## Bulk modulus, Young's modulus and transverse speed of sound computed for crystals of four elements

For 9 crystals of four elements we calculated the bulk modulus, Young's modulus and transverse speed of sound with N12, using VASP 6.6.1, and the results are collected in the table below.

| crystal | bulk modulus (GPa) | Young's modulus (GPa) | transverse speed of sound (km/s) |
|---|---|---|---|
| AlAgSiS4 (I-4) | 42.33 | 52.94 | 2.528 |
| LiIn3P2Te2 (P-4m2) | 41.42 | 46.38 | 1.899 |
| In3AgP2Te2 (P-4m2) | 53.07 | 56.69 | 1.969 |
| LiGa2AgSe4 (I-4) | 45.41 | 50.24 | 1.961 |
| Ca2InAgSe4 (I-42m) | 38.52 | 14.45 | 1.101 |
| Sr2ZnBiP (P2_1/m) | 32.52 | 46.88 | 1.876 |
| LiAlCd2Se4 (I-42m) | 43.09 | 46.37 | 1.940 |
| In3AuP2Te2 (P-4m2) | 56.84 | 59.98 | 1.911 |
| Rb2KNb3O9 (P3m1) | 99.08 | 84.46 | 2.424 |

As a rule, though not in every case, the crystals with a higher transverse speed of sound are also those with a higher Young's modulus. A counterexample is AlAgSiS4, whose transverse speed of sound (2.528 km/s) is higher than that of In3AuP2Te2 (1.911 km/s) but whose Young's modulus (52.94 GPa) is lower than the value for In3AuP2Te2 (59.98 GPa). AlAgSiS4 stands out with the highest transverse speed of sound, 2.528 km/s, whereas the lowest value, 1.101 km/s, is found for Ca2InAgSe4. Some of these crystals exist only on paper, and calculations like these do not show which of them can be made.